This table holds calculated effective hole mass and Grüneisen parameter for 8 crystals that contain niobium. The calculations used PBEsol and were run in VASP.

| crystal | structure | hole mass (mₑ) | Grüneisen parameter at 300 K |
|---|---|---|---|
| NbFeAs | half-Heusler | 0.9 | 1.603 |
| Nb4Fe4SbAs3 | P-43m | 0.9 | 1.620 |
| Ta3NbRu4Sb4 | P-43m | 0.7 | 1.621 |
| TaNb3Ru4Sb4 | P-43m | 0.7 | 1.622 |
| Nb2Fe2SbAs | P-4m2 | 1.0 | 1.627 |
| Nb4Fe3RuSb4 | P-43m | 0.9 | 1.628 |
| Nb3VFe4Sb4 | P-43m | 1.0 | 1.643 |
| Ba2NbAlO6 | Fm-3m | 1.1 | 1.701 |

The effective hole mass and the Grüneisen parameter tend to increase together in this table. An exception: NbFeAs has a larger effective hole mass than TaNb3Ru4Sb4 (0.9 mₑ against 0.7 mₑ), yet its Grüneisen parameter of 1.603 is smaller than the 1.622 of TaNb3Ru4Sb4. Mean Grüneisen parameter: 1.617 for the 3 crystals that contain arsenic, 1.643 for the rest. For Ba2NbAlO6 the Grüneisen parameter is 1.701, the largest value here. For NbFeAs it is 1.603, the smallest value.